For 7 films with (110) faces that contain oxygen, we calculated the mean nearest-neighbour distance, band gap and work function with PBEsol, using SIESTA. The results are collected in the table.

| crystal | crystal structure | film | mean nearest-neighbour distance (Å) | band gap (eV) | work function (eV) |
|---|---|---|---|---|---|
| RuO2(110) | I4_1/amd | 4.0 Å | 1.9000 | 0.000 | 4.397 |
| LiTiO2(110) | P4/mmm | 6.3 Å | 1.9699 | 0.000 | 2.299 |
| Mn2CoO3(110) | – | 9 Å, Co at the surface | 2.0279 | 0.000 | 4.099 |
| Mn2FeO3(110) | – | 9 Å, Fe at the surface | 2.0568 | 0.000 | 3.655 |
| Mn2CdO3(110) | – | 9 Å, Cd at the surface | 2.0862 | 0.000 | 4.279 |
| MnO(110) | – | 9 Å, Mn at the surface | 2.1039 | 0.000 | 3.249 |
| CdO(110) | rock salt | 8.3 Å | 2.2870 | 0.000 | 4.704 |

The mean nearest-neighbour distance ranges from 1.9000 Å for RuO2(110) to 2.2870 Å for CdO(110). The work function does not follow the mean nearest-neighbour distance in any clear way here.